## Results for point defects in crystals that contain silicon: maximum atomic spin moment and gap between filled and empty levels

We calculated the maximum atomic spin moment and gap between filled and empty levels of 8 point defects in crystals that contain silicon with optB88-vdW, using SIESTA 5.4.2. The values are collected below. The geometries used here were relaxed with PBEsol in a separate step.

| crystal | crystal structure | defect | max. spin moment of an atom (μB) | gap between filled and empty levels (eV) |
|---|---|---|---|---|
| Si2GeSnO8 | C2 | Fe-doped, cell of 48 atoms | 3.046 | 0.74 |
| Si2Ge3Sn | Imm2 | V-doped, cell of 30 atoms | 1.327 | 0.20 |
| SiO2 | P1 | N-doped, cell of 24 atoms | 0.819 | 0.97 |
| Si3Ge3N8 | C2 | Ge vacancy (site 2 of 2), cell of 27 atoms | 0.580 | 0.00 |
| Y2Si2O7 | C2/m | In-doped, cell of 33 atoms | 0.356 | 0.07 |
| Sc2ZnSiO6 | P2_1/c | Si-on-Zn antisite, cell of 40 atoms | 0.244 | 0.00 |
| Si3N4 | P6_3/m | N vacancy (site 1 of 2), cell of 41 atoms | 0.203 | 0.00 |
| In2SiGeO7 | Cm | 25% Mg | 0.195 | 0.00 |

Sorting by gap between filled and empty levels roughly sorts by maximum atomic spin moment too: a larger gap between filled and empty levels mostly goes with a larger maximum atomic spin moment. An exception appears with N-doped SiO2, whose gap between filled and empty levels of 0.97 eV exceeds that of Fe-doped Si2GeSnO8 (0.74 eV). Its maximum atomic spin moment, 0.819 μB, is nevertheless smaller than that of Fe-doped Si2GeSnO8, 3.046 μB.